Table: degree of spin polarisation near the Fermi level, maximum atomic spin moment and density of states near the Fermi level for crystals of space group R-3m

We ran r2SCAN calculations in VASP on 10 crystals of space group R-3m and collected their degree of spin polarisation near the Fermi level, maximum atomic spin moment and density of states near the Fermi level in the table below. We did not relax the structures again here. They come from an earlier relaxation with PBEsol.

```
crystal     degree of spin polarisation (%)  max. spin moment of an atom (μB)  DOS within 0.2 eV of the Fermi level (states/eV per atom)
GdYP2                                 29.29                             6.790                                                       0.08
MnZnTe2                               14.54                             4.118                                                       0.43
MnGa2Pt4Re                             2.85                             3.931                                                       0.46
MnAl2Pt4Ru                            14.39                             3.897                                                       0.69
MnNi2Pt                               57.42                             3.534                                                       0.81
MnCo3                                 48.31                             3.301                                                       0.58
Co2Ni2Pd                              74.16                             1.982                                                       1.07
Ta4CoRuMo2                            42.54                             1.481                                                       0.33
HfVO4                                100.00                             1.130                                                       0.45
Co3Ge2S2                              90.00                             0.388                                                       0.30
```

On the whole, the maximum atomic spin moment goes down as the degree of spin polarisation near the Fermi level goes up. Expect some exceptions. For GdYP2 and MnGa2Pt4Re the rule breaks down. The degree of spin polarisation near the Fermi level is 29.29 % for GdYP2 and 2.85 % for MnGa2Pt4Re, while the maximum atomic spin moment is 6.790 μB for GdYP2 and 3.931 μB for MnGa2Pt4Re, so the maximum atomic spin moment of GdYP2 is larger.